All entries in the table below, the elastic constant C33, elastic constant C12, Poisson's ratio and elastic constant C44 of 12 crystals of space group P4/mmm, are results of calculations with SevenNet-l3i5 performed in SevenNet.

<table>
<tr><th>crystal</th><th>C33 (GPa)</th><th>C12 (GPa)</th><th>Poisson's ratio</th><th>C44 (GPa)</th></tr>
<tr><td>ZnGaCu2</td><td>112.8</td><td>96.74</td><td>0.44</td><td>14</td></tr>
<tr><td>Nb2CuPt</td><td>258.2</td><td>183.40</td><td>0.42</td><td>59</td></tr>
<tr><td>FeGe2</td><td>272.7</td><td>116.36</td><td>0.41</td><td>31</td></tr>
<tr><td>TiCo2RuSi8</td><td>199.6</td><td>92.01</td><td>0.39</td><td>73</td></tr>
<tr><td>Ti2MnCo</td><td>297.5</td><td>169.31</td><td>0.38</td><td>53</td></tr>
<tr><td>RbLaHf2S6</td><td>167.4</td><td>34.34</td><td>0.31</td><td>24</td></tr>
<tr><td>CsPbIF2</td><td>45.8</td><td>28.14</td><td>0.30</td><td>5</td></tr>
<tr><td>Ba2CeNbO6</td><td>229.7</td><td>71.94</td><td>0.29</td><td>47</td></tr>
<tr><td>Sr3Hf2NbO9</td><td>314.3</td><td>86.13</td><td>0.29</td><td>60</td></tr>
<tr><td>Al2GaF9</td><td>281.9</td><td>39.51</td><td>0.26</td><td>47</td></tr>
<tr><td>GeSnTe2</td><td>133.8</td><td>50.31</td><td>0.25</td><td>15</td></tr>
<tr><td>BaMnCu2</td><td>125.5</td><td>32.02</td><td>0.24</td><td>38</td></tr>
</table>

Of the crystals in the table, TiCo2RuSi8 has the highest elastic constant C44, at 73 GPa, and CsPbIF2 the lowest, at 5 GPa. On the whole, the elastic constant C33 is higher in crystals whose elastic constant C44 is higher, although not in every case. One exception is TiCo2RuSi8: its elastic constant C44 of 73 GPa is higher than that of Al2GaF9 (47 GPa), but its elastic constant C33, 199.6 GPa, is lower than the 281.9 GPa of Al2GaF9. For Ba2CeNbO6 and FeGe2, the elastic constant C44 values are 47 GPa and 31 GPa, respectively, so Ba2CeNbO6 has the higher elastic constant C44. Its elastic constant C33 of 229.7 GPa is nevertheless lower than the 272.7 GPa of FeGe2, which again goes against the tendency.